Comparing volume per atom and minimum direct gap across crystals that contain hafnium

Below are 8 crystals that contain hafnium. Their volume per atom and minimum direct gap come from calculations with PW91 in Quantum ESPRESSO 7.5. Unlike the other columns, the mean atomic mass is not calculated. It is taken from the formula.

```
crystal	structure	volume per atom (Å³)	mean atomic mass (u)	minimum direct gap (eV)
HfC	zinc blende	16.2	95	0.324
Hf3N4	I-43d	15.6	84	1.974
HfO2	rutile	12.7	70	3.945
HfO2	P4_2/mnm	12.8	70	3.974
CaHfO3	cubic perovskite	13.8	53	4.047
HfO2	P2_1/c	11.7	70	4.163
ZrHfO4	P-4m2	11.4	56	4.347
HfO2	P4_2/nmc	11.3	70	4.809
```

HfC has the largest volume per atom in the table, at 16.2 Å³. HfO2 (P4_2/nmc) has the smallest volume per atom, at 11.3 Å³. There is a trend in the table. Crystals with a larger volume per atom tend to have a smaller minimum direct gap. An exception is CaHfO3. Its volume per atom is larger than that of HfO2 (rutile), at 13.8 Å³ against 12.7 Å³. Its minimum direct gap is larger, though, at 4.047 eV against 3.945 eV.

With PW91, volumes usually come out slightly too large. As a result, densities are slightly too low.